Computed values of electron affinity, ionisation energy and band gap for single layers

The table below lists the electron affinity, ionisation energy and band gap of 12 single layers, as calculated with PBE0@PBE in GPAW. The geometries were taken from an earlier relaxation carried out with PBEsol.

```json
[
  {"crystal": "LiIO4", "electron affinity (eV)": 4.66, "ionisation energy (eV)": 10.2, "band gap (eV)": 5.55},
  {"crystal": "PtSnS4", "electron affinity (eV)": 4.28, "ionisation energy (eV)": 7.1, "band gap (eV)": 2.77},
  {"crystal": "In12TeSe10S", "electron affinity (eV)": 3.57, "ionisation energy (eV)": 6.7, "band gap (eV)": 3.14},
  {"crystal": "InBr3", "electron affinity (eV)": 3.55, "ionisation energy (eV)": 8.5, "band gap (eV)": 4.97},
  {"crystal": "Si3Ge2SnP6", "electron affinity (eV)": 3.42, "ionisation energy (eV)": 6.4, "band gap (eV)": 2.99},
  {"crystal": "InCl3", "electron affinity (eV)": 3.39, "ionisation energy (eV)": 9.6, "band gap (eV)": 6.19},
  {"crystal": "NbSeSI2", "electron affinity (eV)": 2.94, "ionisation energy (eV)": 5.9, "band gap (eV)": 2.92},
  {"crystal": "Pb4TeSe3", "electron affinity (eV)": 2.92, "ionisation energy (eV)": 4.9, "band gap (eV)": 2.00},
  {"crystal": "TaNbSe2S2I4", "electron affinity (eV)": 2.87, "ionisation energy (eV)": 5.8, "band gap (eV)": 2.91},
  {"crystal": "SnSO4", "electron affinity (eV)": 2.86, "ionisation energy (eV)": 9.1, "band gap (eV)": 6.28},
  {"crystal": "GaN", "electron affinity (eV)": 2.25, "ionisation energy (eV)": 6.6, "band gap (eV)": 4.34},
  {"crystal": "Sr3SO6", "electron affinity (eV)": 0.97, "ionisation energy (eV)": 5.8, "band gap (eV)": 4.81}
]
```

The band gap ranges from 2.00 eV for Pb4TeSe3 to 6.28 eV for SnSO4. As a rule, though not without exceptions, the band gap is larger for those crystals whose ionisation energy is higher.

Exceptions do occur. For PtSnS4, an ionisation energy of 7.1 eV is found together with a band gap of 2.77 eV, and for Sr3SO6, an ionisation energy of 5.8 eV together with a band gap of 4.81 eV. Thus PtSnS4 has the higher ionisation energy, but its band gap is smaller. If the crystals that contain selenium are taken separately, 4 in number, their mean band gap is found to be 2.74 eV, compared with 4.74 eV for the remainder.